## The surface energy and mean nearest-neighbour distance of films with (110) faces

In this section we look at 12 films with (110) faces, whose surface energy and mean nearest-neighbour distance were calculated with SevenNet-l3i5 in SevenNet 0.13.0 and are given in the table below.

```json
[
  {"crystal": "YScN2(110)", "crystal structure": "P4/mmm", "film": "4.7 Å", "surface energy (J/m²)": 0.8, "mean nearest-neighbour distance (Å)": 2.2151},
  {"crystal": "Ru(110)", "crystal structure": "fcc", "film": "16.0 Å", "surface energy (J/m²)": 3.1, "mean nearest-neighbour distance (Å)": 2.6326},
  {"crystal": "Cr2Al(110)", "crystal structure": "I4/mmm", "film": "6.2 Å", "surface energy (J/m²)": 2.6, "mean nearest-neighbour distance (Å)": 2.3927},
  {"crystal": "HfTaSi(110)", "crystal structure": "Fmmm", "film": "4.5 Å", "surface energy (J/m²)": 2.1, "mean nearest-neighbour distance (Å)": 2.6626},
  {"crystal": "Sr(110)", "crystal structure": "bcc", "film": "6.6 Å", "surface energy (J/m²)": 0.1, "mean nearest-neighbour distance (Å)": 3.9517},
  {"crystal": "Ti(110)", "crystal structure": "fcc", "film": "12.9 Å", "surface energy (J/m²)": 1.4, "mean nearest-neighbour distance (Å)": 2.7757},
  {"crystal": "Al2CoRh(110)", "crystal structure": "P4/mmm", "film": "4.2 Å", "surface energy (J/m²)": 1.8, "mean nearest-neighbour distance (Å)": 2.4375},
  {"crystal": "W(110)", "crystal structure": "bcc", "film": "6.8 Å", "surface energy (J/m²)": 3.3, "mean nearest-neighbour distance (Å)": 2.6536},
  {"crystal": "LiCl(110)", "crystal structure": "rock salt", "film": "12.6 Å", "surface energy (J/m²)": 0.3, "mean nearest-neighbour distance (Å)": 2.4731},
  {"crystal": "CaC2(110)", "crystal structure": "I4/mmm", "film": "8.1 Å", "surface energy (J/m²)": 0.3, "mean nearest-neighbour distance (Å)": 1.6982},
  {"crystal": "AuPt(110)", "crystal structure": "P4/mmm", "film": "9.9 Å", "surface energy (J/m²)": 1.3, "mean nearest-neighbour distance (Å)": 2.7967},
  {"crystal": "NbAlRu2(110)", "crystal structure": "Heusler", "film": "4.4 Å", "surface energy (J/m²)": 2.4, "mean nearest-neighbour distance (Å)": 2.5371}
]
```

The surface energy ranges from 0.1 J/m² for Sr(110) up to 3.3 J/m² for W(110). For these crystals, knowing the mean nearest-neighbour distance tells us little about the surface energy, since the two are not clearly related here. The crystals Al2CoRh(110) and LiCl(110) have nearly the same mean nearest-neighbour distance, 2.4375 Å and 2.4731 Å, yet their surface energy differs clearly, at 1.8 J/m² for Al2CoRh(110) and 0.3 J/m² for LiCl(110).